# Calculated effective electron mass, formation energy and mean nearest-neighbour distance for crystals of space group Cc

The table lists effective electron mass, formation energy and mean nearest-neighbour distance for 9 crystals of space group Cc, calculated with PBE in VASP.

| crystal | electron mass (mₑ) | formation energy (eV/atom) | mean nearest-neighbour distance (Å) |
|---|---|---|---|
| AlP3O9 | 0.5 | -2.35 | 1.5470 |
| GaP3O9 | 0.6 | -2.09 | 1.5574 |
| InP3O9 | 0.6 | -2.08 | 1.5720 |
| SiGeO4 | 0.6 | -2.19 | 1.6503 |
| HfSiN2O | 0.8 | -1.86 | 1.7340 |
| Si3Ge3N8 | 0.4 | -0.57 | 1.7638 |
| MgAgAsS3 | 0.5 | -0.53 | 2.3692 |
| Al2Se3 | 0.2 | -0.85 | 2.3863 |
| GaIn2P3 | 0.1 | -0.28 | 2.4472 |

- The mean nearest-neighbour distance is largest for GaIn2P3 and smallest for AlP3O9, at 2.4472 Å and 1.5470 Å.
- The mean nearest-neighbour distance and the formation energy tend to rise together, with some exceptions.
- The comparison between SiGeO4 and GaP3O9 breaks the pattern. The mean nearest-neighbour distance is 1.6503 Å for SiGeO4 and 1.5574 Å for GaP3O9, but the formation energy of SiGeO4, -2.19 eV/atom, is lower than the -2.09 eV/atom found for GaP3O9.
- HfSiN2O (mean nearest-neighbour distance 1.7340 Å, formation energy -1.86 eV/atom) and Si3Ge3N8 (mean nearest-neighbour distance 1.7638 Å, formation energy -0.57 eV/atom) match in mean nearest-neighbour distance but not in formation energy.